In MACE, we ran MACE-MPA-0 calculations on 9 crystals of space group Fm-3m. The table holds the resulting Debye temperature, mean nearest-neighbour distance and bulk modulus.

```json
[
  {"crystal": "Mg6MnO8", "elastic Debye temperature (K)": 770.8, "mean nearest-neighbour distance (Å)": 2.04, "bulk modulus (GPa)": 135},
  {"crystal": "Ba2NaBrO6", "elastic Debye temperature (K)": 365.9, "mean nearest-neighbour distance (Å)": 2.10, "bulk modulus (GPa)": 71},
  {"crystal": "Ba2CaWO6", "elastic Debye temperature (K)": 408.8, "mean nearest-neighbour distance (Å)": 2.20, "bulk modulus (GPa)": 108},
  {"crystal": "Ba2TiNbO6", "elastic Debye temperature (K)": 520.1, "mean nearest-neighbour distance (Å)": 2.21, "bulk modulus (GPa)": 156},
  {"crystal": "Ba2NbRuO6", "elastic Debye temperature (K)": 433.1, "mean nearest-neighbour distance (Å)": 2.21, "bulk modulus (GPa)": 157},
  {"crystal": "Ba2ZrNbO6", "elastic Debye temperature (K)": 471.2, "mean nearest-neighbour distance (Å)": 2.25, "bulk modulus (GPa)": 150},
  {"crystal": "Ba2HfNbO6", "elastic Debye temperature (K)": 448.8, "mean nearest-neighbour distance (Å)": 2.26, "bulk modulus (GPa)": 154},
  {"crystal": "Li3In", "elastic Debye temperature (K)": 284.4, "mean nearest-neighbour distance (Å)": 2.90, "bulk modulus (GPa)": 23},
  {"crystal": "Mg7V", "elastic Debye temperature (K)": 364.8, "mean nearest-neighbour distance (Å)": 3.13, "bulk modulus (GPa)": 41}
]
```

Of all crystals in the table, Ba2NbRuO6 has the highest bulk modulus (157 GPa), and Li3In has the lowest bulk modulus (23 GPa). If you compare the bulk modulus and the Debye temperature column, you will see that a higher bulk modulus mostly goes with a higher Debye temperature. Ba2NbRuO6 and Mg6MnO8 go against this tendency. The bulk modulus is 157 GPa for Ba2NbRuO6 and 135 GPa for Mg6MnO8, so it is higher for Ba2NbRuO6, but the Debye temperature of Ba2NbRuO6 is lower: 433.1 K compared with 770.8 K.

Whether all of these crystals can be made is not something these calculations can show. Some exist only as computed structures.